**Calculated density and volume per atom of crystals of the CdI2 type**

This table collects revPBE+D3(BJ) results for the density and volume per atom of 8 crystals of the CdI2 type. I performed the calculations with GPAW 26.7.0. The mean atomic mass is taken from the formula of each crystal and does not come from the computations.

```
crystal  density (g/cm³)  mean atomic mass (u)  volume per atom (Å³)
SnSe2                6.1                  92.2                 24.97
SnS2                 4.7                  60.9                 21.73
ZrS2                 4.1                  51.8                 20.95
TiSe2                5.8                  68.6                 19.71
PtSe2               10.2                 117.7                 19.21
TaS2                 7.7                  81.7                 17.66
TiS2                 3.6                  37.3                 17.12
PtS2                 8.7                  86.4                 16.42
```

The density ranges from 3.6 g/cm³ for TiS2 to 10.2 g/cm³ for PtSe2. As a rule, though not without exceptions, the crystals with a higher mean atomic mass are also those whose density is higher. An exception is found for SnSe2 and TaS2: the mean atomic mass of SnSe2 is higher (92.2 u against 81.7 u), yet its density is lower (6.1 g/cm³ against 7.7 g/cm³). The lower density of SnSe2 compared with TaS2 comes from its larger volume per atom, 24.97 Å³ against 17.66 Å³. Density equals the mean atomic mass over the volume per atom, so the extra room outweighs the heavier atoms of SnSe2.